**Minimum direct gap, effective hole mass and effective electron mass of crystals that contain silicon**

This page collects the calculated minimum direct gap, effective hole mass and effective electron mass of 7 crystals that contain silicon, obtained with PBE+D3(BJ) in CP2K. All crystal structures had been relaxed with another method, PBE, before these runs.

```
crystal            minimum direct gap (eV)  hole mass (mₑ)  electron mass (mₑ)
Sr3SiSe (P3m1)                        0.63           0.520                 0.2
Si3Ge3N8 (Imm2)                       2.05           0.778                 0.4
Si5PbN8 (I-4)                         2.38           1.300                 0.6
SiC (P3m1)                            3.05           0.569                 0.3
Mg4SiSnO8 (F-43m)                     3.17           3.122                 0.3
Si3N4 (P6_3/m)                        4.41           1.008                 0.5
Si3N4 (P31c)                          4.78           1.440                 0.7
```

Of all entries, Si3N4 (P31c) has the largest minimum direct gap (4.78 eV) and Sr3SiSe the smallest minimum direct gap (0.63 eV). Effective hole mass and minimum direct gap mostly rise together: a larger effective hole mass usually means a larger minimum direct gap. Si3Ge3N8 goes against this: its effective hole mass is larger than that of SiC (0.778 mₑ against 0.569 mₑ), yet its minimum direct gap is smaller (2.05 eV against 3.05 eV).